Calculations with PBEsol in the unnamed plane-wave code were carried out for 10 films with (100) faces. The table gives the resulting work function, density of states near the Fermi level, maximum atomic spin moment and mean nearest-neighbour distance.

```
crystal            crystal structure                     film  work function (eV)  DOS within 0.2 eV of the Fermi level (states/eV per atom)  max. spin moment of an atom (μB)  mean nearest-neighbour distance (Å)
V2SO3(100)                         –    9 Å, S at the surface                5.79                                                       0.43                             1.035                                1.902
VO2(100)                           –   11 Å, O at the surface                5.72                                                       0.47                             0.975                                1.840
FeNi(100)                       C2/m                    4.1 Å                4.99                                                       1.16                             2.796                                2.388
Fe3Co4Ni6Cu2(100)                  –  11 Å, Cu at the surface                4.89                                                       0.99                             2.654                                2.428
Co6Ru(100)                      C2/m                    3.9 Å                4.60                                                       1.67                             1.768                                2.360
Fe3CoNi3(100)                   Imm2                    3.7 Å                4.42                                                       1.23                             2.819                                2.331
MnFe2Co3Ni(100)                    –  10 Å, Mn at the surface                4.34                                                       1.19                             3.404                                2.437
ZrTiCoSi2(100)                 I-4m2                    7.5 Å                4.14                                                       0.75                             0.417                                2.442
LaYFe2Si2(100)                     –    8 Å, Y at the surface                3.33                                                       0.83                             1.418                                2.396
LaYMn2As2(100)                     –    8 Å, Y at the surface                3.29                                                       0.89                             1.672                                2.502
```

- Of the crystals in the table, Co6Ru(100) has the highest density of states near the Fermi level (1.67 states/eV per atom) and V2SO3(100) the lowest (0.43 states/eV per atom).
- On the whole, the density of states near the Fermi level is higher where the maximum atomic spin moment is larger, though the tendency is not strict.
- V2SO3(100) and ZrTiCoSi2(100) run against this tendency. V2SO3(100) has the larger maximum atomic spin moment of the two (1.035 μB against 0.417 μB), yet its density of states near the Fermi level is lower (0.43 states/eV per atom against 0.75 states/eV per atom).